**Band gap, effective electron mass and formation energy of crystals of space group C2/m**

We look at 9 crystals of space group C2/m. The table gives their band gap, effective electron mass and formation energy. The values were calculated in VASP with TPSS. The mean atomic mass does not come from the calculations. It is found from the formula alone.

```
crystal       band gap (eV)  electron mass (mₑ)  mean atomic mass (u)  formation energy (eV/atom)
Ga2Si2O7              3.760                0.37                  28.0                      −2.384
AlGaO3                3.389                0.30                  28.9                      −2.501
Al3InO6               3.366                0.34                  29.2                      −2.644
Y4Hf2TiSnO14          3.133                1.66                  50.1                      −3.338
Y4HfTi2SnO14          3.095                1.64                  44.2                      −3.283
Mg2GeSn2O8            1.799                0.29                  37.4                      −2.014
GaInO3                1.424                0.18                  46.5                      −1.692
Zn2GeSn2O8            1.233                0.21                  43.8                      −1.610
Cd2GeSn2O8            0.823                0.20                  51.0                      −1.456
```

The effective electron mass and the formation energy mostly move in opposite ways. A crystal with a larger effective electron mass usually has a lower formation energy. Compare Ga2Si2O7 and AlGaO3. The effective electron mass is larger for Ga2Si2O7, 0.37 mₑ against 0.30 mₑ. Still, the formation energy of Ga2Si2O7 is higher, −2.384 eV/atom against −2.501 eV/atom.